Calculated data: distance to the site's neighbours and substitution energy of 18 ruthenium-doped crystals. Method: PBEsol. Program: VASP.

```json
[
  {"crystal": "MnAl6", "crystal structure": "Cmcm", "defect": "Ru-doped, cell of 28 atoms", "mean distance to neighbours (Å)": 2.58, "substitution energy (eV)": -1.07},
  {"crystal": "IrO2", "crystal structure": "P4_2/mnm", "defect": "Ru-doped, cell of 24 atoms", "mean distance to neighbours (Å)": 1.97, "substitution energy (eV)": -0.91},
  {"crystal": "IrS2", "crystal structure": "Pa-3", "defect": "Ru-doped, cell of 24 atoms", "mean distance to neighbours (Å)": 2.32, "substitution energy (eV)": -0.76},
  {"crystal": "Ga2AgSbS5", "crystal structure": "–", "defect": "Ru-doped, sheet, cell of 36 atoms", "mean distance to neighbours (Å)": 2.40, "substitution energy (eV)": -0.47},
  {"crystal": "Al2CoNi", "crystal structure": "P4/mmm", "defect": "Ru-doped, cell of 32 atoms", "mean distance to neighbours (Å)": 2.50, "substitution energy (eV)": -0.20},
  {"crystal": "SrCaOsH6", "crystal structure": "F-43m", "defect": "Ru-doped, cell of 36 atoms", "mean distance to neighbours (Å)": 1.71, "substitution energy (eV)": -0.13},
  {"crystal": "TiCo3Rh3Mo", "crystal structure": "P4mm", "defect": "Ru-doped, cell of 32 atoms", "mean distance to neighbours (Å)": 2.61, "substitution energy (eV)": 0.16},
  {"crystal": "Co4Si3Ge", "crystal structure": "R3", "defect": "Ru-doped, cell of 32 atoms", "mean distance to neighbours (Å)": 2.59, "substitution energy (eV)": 0.30},
  {"crystal": "CoCuBC", "crystal structure": "Amm2", "defect": "Ru-doped, cell of 32 atoms", "mean distance to neighbours (Å)": 2.26, "substitution energy (eV)": 0.49},
  {"crystal": "Al4RhIr", "crystal structure": "P4/mmm", "defect": "Ru-doped, cell of 24 atoms", "mean distance to neighbours (Å)": 2.58, "substitution energy (eV)": 0.51},
  {"crystal": "Al3Ir", "crystal structure": "Cu3Au type", "defect": "Ru-doped, cell of 32 atoms", "mean distance to neighbours (Å)": 2.71, "substitution energy (eV)": 0.54},
  {"crystal": "Re2MoSe4", "crystal structure": "P1", "defect": "Ru-doped, cell of 28 atoms", "mean distance to neighbours (Å)": 2.60, "substitution energy (eV)": 0.69},
  {"crystal": "Co", "crystal structure": "fcc", "defect": "Ru-doped, cell of 27 atoms", "mean distance to neighbours (Å)": 2.49, "substitution energy (eV)": 0.85},
  {"crystal": "FeNi3", "crystal structure": "Cu3Au type", "defect": "Ru-doped, cell of 32 atoms", "mean distance to neighbours (Å)": 2.49, "substitution energy (eV)": 0.97},
  {"crystal": "CsMo3S3", "crystal structure": "P6_3/m", "defect": "Ru-doped, cell of 28 atoms", "mean distance to neighbours (Å)": 2.60, "substitution energy (eV)": 1.49},
  {"crystal": "Cu2ZnSnSe4", "crystal structure": "I-4", "defect": "Ru-doped, cell of 32 atoms", "mean distance to neighbours (Å)": 2.37, "substitution energy (eV)": 1.75},
  {"crystal": "HfMoCN", "crystal structure": "P-6", "defect": "Ru-doped, cell of 36 atoms", "mean distance to neighbours (Å)": 2.14, "substitution energy (eV)": 1.95},
  {"crystal": "WMo3N4", "crystal structure": "P-3m1", "defect": "Ru-doped, cell of 32 atoms", "mean distance to neighbours (Å)": 2.22, "substitution energy (eV)": 1.98}
]
```

The largest distance to the site's neighbours is that of Ru-doped Al3Ir, at 2.71 Å. The smallest distance to the site's neighbours is that of Ru-doped SrCaOsH6, at 1.71 Å. Sorting by distance to the site's neighbours does not put the substitution energy in any clear order. For Ru-doped CoCuBC and Ru-doped WMo3N4, the distance to the site's neighbours is close (2.26 Å, 2.22 Å). The substitution energy is 0.49 eV for Ru-doped CoCuBC and 1.98 eV for Ru-doped WMo3N4. Split the table by whether the crystals contain aluminium. The 4 that do have a mean distance to the site's neighbours of 2.59 Å. The others average 2.34 Å.

Neutral defects only. Atoms added or removed come from or go to the pure elements.